For 14 point defects in crystals that contain carbon, change in volume per atom and distance to the site's neighbours were calculated with PBE, using the unnamed plane-wave code. The table gives the results.

| crystal | crystal structure | defect | change in volume (%) | mean distance to neighbours (Å) |
|---|---|---|---|---|
| Ti3CN2 | P-3m1 | 5.56% B | 0.6 | 2.1603 |
| Si9C | I-4m2 | Mg-doped, cell of 50 atoms | -0.1 | 2.4987 |
| TaNb3C3 | R3m | V-doped, cell of 28 atoms | -1.0 | 2.0278 |
| Si4GeSnC2 | Pm | As-doped, cell of 32 atoms | 0.6 | 2.1918 |
| MoSiC2 | P6_3mc | 12.5% Ta | 0.7 | 2.1083 |
| Nb4V2C3 | C2/m | 25% W | 0.8 | 2.1233 |
| SiGe2Sn3C6 | Cm | B-doped, cell of 36 atoms | -2.4 | 1.8301 |
| Nb2AlC | P6_3/mmc | 12.5% B | 0.6 | 2.2168 |
| HfC | P6_3mc | B-doped, cell of 32 atoms | -3.9 | 2.2840 |
| HfTa3C4 | Pm-3m | O-doped, cell of 32 atoms | 0.3 | 2.3725 |
| LuNi2B2C | I4/mmm | 25% Cu | 1.6 | 2.1658 |
| Si3Ge4Sn2C | Imm2 | Al-doped, cell of 30 atoms | 0.5 | 2.4528 |
| Cu3HgC | R-3m | Pb-doped, cell of 35 atoms | 1.4 | 2.9370 |
| HfNb3C2N2 | P-6m2 | S-doped, cell of 32 atoms | 3.0 | 2.4214 |

Across these crystals, distance to the site's neighbours does not follow change in volume per atom in any clear way. Of all entries, Pb-doped Cu3HgC shows the largest distance to the site's neighbours (2.9370 Å) and B-doped SiGe2Sn3C6 the smallest (1.8301 Å).